Table of density, formation energy and volume per atom for crystals of two elements

We consider 17 crystals of two elements. Their density, formation energy and volume per atom were computed in SIESTA at the AM05 level and are listed below.

```
crystal	structure	density (g/cm³)	formation energy (eV/atom)	volume per atom (Å³)
NbN	rock salt	8.4	-1.29	10.540
Sc2In	P6_3/mmc	5.0	-0.41	22.539
TaCu	Cmcm	14.0	0.11	14.469
CdSe	NiAs type	6.9	-0.47	22.947
Li2F	CdI2 type	1.5	-1.88	12.300
InSn3	I-42d	7.2	0.01	27.081
AlCo	CsCl type	6.3	-0.63	11.287
NiPt	P4/mmm	16.5	-0.07	12.742
Li2Pb5	P4/mbm	9.3	-0.12	26.694
Ge3Sn	P-4m2	5.3	0.04	26.388
Ag2F	CdI2 type	8.8	-0.68	14.768
AlCu	R-3m	5.7	-0.11	13.259
La2O3	R-3	5.8	-3.35	18.683
YCu	CsCl type	6.4	-0.17	19.749
Au3W	Fm-3m	19.5	0.54	16.529
Ru5Mo3	R32	11.5	0.14	14.359
Li2Ge5	P4/mbm	5.3	-0.10	16.770
```

For these crystals, the volume per atom and the formation energy appear to be unrelated. Among these crystals, the volume per atom of InSn3 is largest, namely 27.081 Å³. That of NbN is smallest, namely 10.540 Å³.